## A table of computed effective hole mass, minimum direct gap and effective electron mass for crystals that contain tellurium

Using LDA (VWN) in FLEUR, we computed the effective hole mass, minimum direct gap and effective electron mass of 6 crystals that contain tellurium. The table summarizes these results. The geometries come from an earlier relaxation with r2SCAN+D3(BJ).

```json
[
  {"crystal": "CuBiTeCl2", "structure": "Cmcm", "hole mass (mₑ)": 0.991, "minimum direct gap (eV)": 1.14, "electron mass (mₑ)": 0.348},
  {"crystal": "AsTeI", "structure": "P3m1", "hole mass (mₑ)": 0.496, "minimum direct gap (eV)": 1.11, "electron mass (mₑ)": 0.350},
  {"crystal": "Bi2TeS2", "structure": "R-3m", "hole mass (mₑ)": 0.967, "minimum direct gap (eV)": 1.05, "electron mass (mₑ)": 0.160},
  {"crystal": "WMoTe2Se2", "structure": "P-6m2", "hole mass (mₑ)": 0.627, "minimum direct gap (eV)": 0.43, "electron mass (mₑ)": 0.652},
  {"crystal": "GaInTeSe", "structure": "R3m", "hole mass (mₑ)": 0.138, "minimum direct gap (eV)": 0.35, "electron mass (mₑ)": 0.072},
  {"crystal": "Bi2Te3", "structure": "R-3m", "hole mass (mₑ)": 0.143, "minimum direct gap (eV)": 0.34, "electron mass (mₑ)": 0.090}
]
```

Crystals with a larger effective hole mass tend to have a larger minimum direct gap. The trend is not strict. Bi2TeS2 and AsTeI run against this trend. Bi2TeS2 has the larger effective hole mass (0.967 mₑ against 0.496 mₑ). Yet its minimum direct gap is smaller (1.05 eV against 1.11 eV). The minimum direct gap reaches its maximum of 1.14 eV for CuBiTeCl2. Its minimum, 0.34 eV, belongs to Bi2Te3.